Calculated ionisation energy, electron affinity and minimum direct gap for films with (100) faces

Calculations with LDA in VASP were carried out for 15 films with (100) faces. The table lists the resulting ionisation energy, electron affinity and minimum direct gap. The geometries used were taken from prior relaxations with HSE06.

<table>
<tr><th>crystal</th><th>crystal structure</th><th>film</th><th>ionisation energy (eV)</th><th>electron affinity (eV)</th><th>minimum direct gap (eV)</th></tr>
<tr><td>LaZnPO(100)</td><td>P4/nmm</td><td>12.0 Å</td><td>4.0</td><td>3.013</td><td>1.0</td></tr>
<tr><td>SrS3(100)</td><td>Aea2</td><td>13.5 Å</td><td>4.6</td><td>3.612</td><td>1.0</td></tr>
<tr><td>K2S3(100)</td><td>Cmc2_1</td><td>14.3 Å</td><td>4.8</td><td>3.537</td><td>1.3</td></tr>
<tr><td>Cu2SiS3(100)</td><td>Cmc2_1</td><td>16.2 Å</td><td>5.4</td><td>3.789</td><td>1.7</td></tr>
<tr><td>Zn4BeTe2Se3(100)</td><td>Imm2</td><td>6.1 Å</td><td>5.5</td><td>4.101</td><td>1.5</td></tr>
<tr><td>Ag2SiSe3(100)</td><td>Cmc2_1</td><td>18.0 Å</td><td>5.5</td><td>4.695</td><td>0.9</td></tr>
<tr><td>AlCu2BS4(100)</td><td>I-4</td><td>7.6 Å</td><td>5.7</td><td>4.530</td><td>1.4</td></tr>
<tr><td>Al2AsP(100)</td><td>Pmn2_1</td><td>5.9 Å</td><td>5.8</td><td>4.671</td><td>1.3</td></tr>
<tr><td>Zn3Hg2Se5(100)</td><td>Imm2</td><td>4.1 Å</td><td>5.8</td><td>4.152</td><td>1.7</td></tr>
<tr><td>Zn2GaNO2(100)</td><td>Cmc2_1</td><td>9.6 Å</td><td>5.9</td><td>4.468</td><td>1.4</td></tr>
<tr><td>SrAlGaSe4(100)</td><td>P4/nbm</td><td>3.8 Å</td><td>5.9</td><td>3.667</td><td>2.3</td></tr>
<tr><td>Ag3AsS4(100)</td><td>Pmn2_1</td><td>11.6 Å</td><td>5.9</td><td>4.869</td><td>1.1</td></tr>
<tr><td>TeO2(100)</td><td>P4_12_12</td><td>7.3 Å</td><td>6.1</td><td>3.028</td><td>3.1</td></tr>
<tr><td>Mg2ZnSe2S(100)</td><td>Cmc2_1</td><td>18.5 Å</td><td>6.2</td><td>3.833</td><td>2.3</td></tr>
<tr><td>HfO2(100)</td><td>P2_1/c</td><td>10.0 Å</td><td>7.6</td><td>3.993</td><td>3.6</td></tr>
</table>

Crystals with a larger minimum direct gap generally had a higher ionisation energy as well. Cu2SiS3(100) and Ag3AsS4(100) went against this trend. Cu2SiS3(100) had the larger minimum direct gap of the two (1.7 eV against 1.1 eV), yet its ionisation energy was lower: 5.4 eV against 5.9 eV. The minimum direct gap was largest for HfO2(100) (3.6 eV) and smallest for Ag2SiSe3(100) (0.9 eV).